### Table of elastic constant C33 and elastic constant C11: crystals of space group P3m1

This table covers 15 crystals of space group P3m1. Their elastic constant C33 and elastic constant C11 come from optB88-vdW calculations run in CP2K. No calculation enters the mean atomic mass, which the formula alone fixes. Whether every one of these crystals can be made is not settled by such calculations. Some are known only on paper.

| crystal | mean atomic mass (u) | C33 (GPa) | C11 (GPa) |
|---|---|---|---|
| BaIBr | 114.7 | 12 | 29.62 |
| SnIBr | 108.5 | 20 | 30.27 |
| SrIBr | 98.1 | 17 | 31.10 |
| CdIBr | 106.4 | 23 | 43.62 |
| SnSeS | 76.6 | 30 | 102.57 |
| ZrSeS | 67.4 | 40 | 123.57 |
| NbWTe2Se2 | 115.0 | 45 | 128.33 |
| WSnSe2S2 | 87.4 | 39 | 130.43 |
| HgSiPN | 68.4 | 219 | 137.71 |
| SiSeS | 46.4 | 37 | 166.94 |
| Pt4Se5S3 | 105.9 | 28 | 170.58 |
| NbWSe2S2 | 83.1 | 56 | 180.64 |
| Al2PN | 24.7 | 256 | 191.50 |
| ScInN2 | 46.9 | 165 | 211.70 |
| YAlInN3 | 45.5 | 361 | 287.73 |

In most pairs, the crystal with the higher elastic constant C11 also has the higher elastic constant C33. Compare Pt4Se5S3 with ZrSeS: the elastic constant C11 is 170.58 GPa against 123.57 GPa, while the elastic constant C33 is 28 GPa against 40 GPa, so Pt4Se5S3 has the lower elastic constant C33 despite the higher elastic constant C11. Of the crystals listed, 4 contain nitrogen. Their mean elastic constant C33 is 250 GPa, while that of the others is 32 GPa. YAlInN3 has the highest elastic constant C33, 361 GPa, while BaIBr has the lowest, 12 GPa.